Crystals that contain selenium: maximum zone-centre phonon frequency without LO shift and band gap

This table contains 10 crystals that contain selenium with their maximum zone-centre phonon frequency without LO shift and band gap, calculated with PBEsol in the unnamed plane-wave code.

| crystal | structure | max. phonon at Γ, no LO shift (cm⁻¹) | band gap (eV) |
|---|---|---|---|
| GeSnSe2 | R-3m | 157.4 | 0.00 |
| ZnCd4Te4Se | I-4m2 | 181.6 | 0.59 |
| Cd2SeS | P4/mmm | 200.9 | 0.00 |
| CdPbSeS | Pmm2 | 233.7 | 0.81 |
| Zr5Se4 | I4/m | 237.4 | 0.00 |
| MgPb2Te2Se | I4/mmm | 251.9 | 0.48 |
| Mg3Zn2Se5 | I4/mmm | 256.5 | 0.00 |
| Nb2Se5 | Pmmn | 341.0 | 0.00 |
| MgSiSe3 | R-3 | 392.4 | 0.72 |
| Be4PbSe4S | Imm2 | 582.7 | 0.45 |

There is no evident relation between band gap and maximum zone-centre phonon frequency without LO shift among these crystals. The highest maximum zone-centre phonon frequency without LO shift in the table is that of Be4PbSe4S (582.7 cm⁻¹), the lowest that of GeSnSe2 (157.4 cm⁻¹). Crystals that contain cadmium (3 entries) have a mean maximum zone-centre phonon frequency without LO shift of 205.4 cm⁻¹, the others one of 317.0 cm⁻¹.